### Elastic constant C33, elastic constant C44 and density in crystals of space group R-3 that contain sulfur

With PET-OMat-S in UPET, we calculate the elastic constant C33, elastic constant C44 and density of 12 crystals of space group R-3 that contain sulfur and list them below.

<table>
<tr><th>crystal</th><th>C33 (GPa)</th><th>C44 (GPa)</th><th>density (g/cm³)</th></tr>
<tr><td>ZnCdC2S6</td><td>55.8</td><td>11</td><td>3.4</td></tr>
<tr><td>CdCoC2S6</td><td>64.5</td><td>12</td><td>3.7</td></tr>
<tr><td>MgCdC2S6</td><td>50.2</td><td>13</td><td>3.0</td></tr>
<tr><td>K6InAuS4</td><td>35.8</td><td>6</td><td>2.7</td></tr>
<tr><td>Li2BiSbS6</td><td>32.3</td><td>10</td><td>3.9</td></tr>
<tr><td>Na6InAuS4</td><td>54.6</td><td>6</td><td>3.1</td></tr>
<tr><td>MgNi4S6</td><td>160.8</td><td>26</td><td>4.6</td></tr>
<tr><td>Ba2TaPS6</td><td>105.5</td><td>10</td><td>4.9</td></tr>
<tr><td>Mn3RuS8</td><td>366.6</td><td>162</td><td>5.2</td></tr>
<tr><td>Mg3FeS8</td><td>135.7</td><td>49</td><td>3.1</td></tr>
<tr><td>FeNi3S8</td><td>202.2</td><td>64</td><td>4.7</td></tr>
<tr><td>MgCo4S6</td><td>202.3</td><td>57</td><td>4.8</td></tr>
</table>

The density is highest for Mn3RuS8 and lowest for K6InAuS4: 5.2 g/cm³ against 2.7 g/cm³. Crystals with a higher elastic constant C33 mostly have a higher density as well. The tendency fails for Mg3FeS8 against Li2BiSbS6: the elastic constant C33 of Mg3FeS8 is higher (135.7 GPa versus 32.3 GPa), and still its density is lower (3.1 g/cm³ versus 3.9 g/cm³). The trend fails for MgNi4S6 and Ba2TaPS6 too. Here MgNi4S6 carries the higher elastic constant C33 (160.8 GPa against 105.5 GPa), while the density of MgNi4S6, 4.6 g/cm³, is lower than the 4.9 g/cm³ of Ba2TaPS6.